Volumes per atom of crystals that contain vanadium

The volumes per atom given here for 11 crystals that contain vanadium were obtained by calculation, using PBE as implemented in the unnamed plane-wave code. Please keep in mind that the mean atomic mass follows from the formula alone and did not come out of the calculations.

| crystal | volume per atom (Å³) | mean atomic mass (u) |
|---|---|---|
| Mg4V2O9 (P-3c1) | 10.2 | 22.9 |
| Li2NbVO6 (R3) | 10.4 | 25.4 |
| V3Ga3N8 (P-6) | 13.2 | 33.9 |
| ScNb2VB4 (Cm) | 11.2 | 40.6 |
| VAl2Ge (P4/mmm) | 15.1 | 44.4 |
| ZrNb2V2N5 (Imm2) | 10.4 | 44.9 |
| Nb4VN5 (I4/mmm) | 10.5 | 49.3 |
| TiV (Cmmm) | 15.2 | 49.4 |
| ZrVCo2Si2 (Pmn2_1) | 13.5 | 52.7 |
| Ti2TaVSi4 (Pmm2) | 14.6 | 55.0 |
| ZrVRu (P-62m) | 16.9 | 81.1 |

As a general tendency, the volume per atom is larger where the mean atomic mass is higher. Compare ZrNb2V2N5 with V3Ga3N8. Although ZrNb2V2N5 has the higher mean atomic mass (44.9 u, against 33.9 u for V3Ga3N8), its volume per atom of 10.4 Å³ is smaller than the 13.2 Å³ of V3Ga3N8. VAl2Ge and ZrNb2V2N5 have nearly the same mean atomic mass (44.4 u and 44.9 u), but clearly different values of the volume per atom: 15.1 Å³ and 10.4 Å³. Among the crystals, 4 contain niobium. Their mean volume per atom is 10.6 Å³, compared with 14.1 Å³ for the others.